**Values of density of states near the Fermi level, mean nearest-neighbour distance, surface energy and work function for a set of films that contain nitrogen**

Below are the density of states near the Fermi level, mean nearest-neighbour distance, surface energy and work function of 9 films that contain nitrogen. None of these numbers comes from experiment. They were all calculated in VASP 6.6.1 at the PBE level.

| crystal | crystal structure | film | DOS within 0.2 eV of the Fermi level (states/eV per atom) | mean nearest-neighbour distance (Å) | surface energy (J/m²) | work function (eV) |
|---|---|---|---|---|---|---|
| ZrMoN2(11-20) | P-6m2 | 7.5 Å | 0.729 | 2.1098 | 1.5 | 3.71 |
| HfMoN2(11-20) | P-6m2 | 7.5 Å | 0.691 | 2.1067 | 1.4 | 3.91 |
| VN(11-20) | WC type | 8.2 Å | 0.650 | 1.9960 | 3.2 | 4.09 |
| NbMoN2(11-20) | P6_3/mmc | 7.3 Å | 0.650 | 2.1074 | 2.6 | 3.82 |
| TiNb2CN2(110) | I4mm | 4.4 Å | 0.581 | 2.0938 | 1.3 | 3.15 |
| WN(11-20) | WC type | 14.4 Å | 0.526 | 2.1632 | 1.7 | 4.49 |
| ZrHf4N5(010) | Immm | 9.1 Å | 0.429 | 2.1919 | 1.5 | 2.21 |
| Hf2CN(010) | Pmmn | 4.6 Å | 0.360 | 2.2042 | 1.8 | 2.50 |
| Hf3CN2(001) | I4/mmm | 13.8 Å | 0.251 | 2.2417 | 1.2 | 2.38 |

The density of states near the Fermi level and the mean nearest-neighbour distance tend to move in opposite directions in this table. A crystal with a higher density of states near the Fermi level will most often have a smaller mean nearest-neighbour distance. A few may break the pattern. Not every pair follows the trend. For ZrMoN2(11-20) the density of states near the Fermi level is 0.729 states/eV per atom and the mean nearest-neighbour distance is 2.1098 Å. For TiNb2CN2(110) they are 0.581 states/eV per atom and 2.0938 Å. So ZrMoN2(11-20) has the higher density of states near the Fermi level, but its mean nearest-neighbour distance is larger. Compare two groups. Group one: the 3 crystals that contain molybdenum, with a mean density of states near the Fermi level of 0.690 states/eV per atom. Group two: the rest, with 0.466 states/eV per atom.